Exercise: comparing gap between filled and empty levels, outward shift of the neighbours and defect formation energy across point defects in crystals that contain iodine

The table below lists the gap between filled and empty levels, outward shift of the neighbours and defect formation energy of 9 point defects in crystals that contain iodine, all calculated with PBEsol in VASP 6.6.1.

| crystal | crystal structure | defect | gap between filled and empty levels (eV) | mean outward shift of neighbours (Å) | defect formation energy (eV) |
|---|---|---|---|---|---|
| Cs2RbI3 | I4/mmm | Rb-on-Cs antisite, cell of 30 atoms | 3.8 | -0.1 | 0.117 |
| KLiAgI3 | Pmm2 | K-on-Ag antisite, cell of 24 atoms | 2.6 | 0.4 | -1.923 |
| NaAlI4 | Pnma | I vacancy (site 1 of 3), cell of 23 atoms | 0.8 | -0.2 | 2.732 |
| LaCI | – | La vacancy, sheet, cell of 23 atoms | 0.0 | 0.2 | 4.751 |
| Mg2AsI | P3m1 | As vacancy, cell of 35 atoms | 0.0 | -0.1 | 3.096 |
| MgScSe2I | I-4m2 | I vacancy, cell of 24 atoms | 0.0 | 0.2 | 3.025 |
| Cd2AsI | R3m | As-on-I antisite, cell of 28 atoms | 0.0 | -0.5 | 1.436 |
| Cs2Mg2I3Br3 | P-6m2 | Cs vacancy (site 1 of 2), cell of 29 atoms | 0.0 | 0.1 | 4.283 |
| Mg2AlIN2 | I-4m2 | I vacancy, cell of 29 atoms | 0.0 | -0.2 | 2.040 |

Of the crystals in the table, the La vacancy in LaCI has the highest defect formation energy, 4.751 eV, and the K-on-Ag antisite in KLiAgI3 the lowest, -1.923 eV. Here the defect formation energy and the gap between filled and empty levels tend to move in opposite directions. Not every pair follows this. Although the I vacancy in NaAlI4 has a higher defect formation energy than the As-on-I antisite in Cd2AsI (2.732 eV against 1.436 eV), its gap between filled and empty levels is larger (0.8 eV against 0.0 eV).

The defects are neutral, and their energies are for atoms exchanged with the pure elements.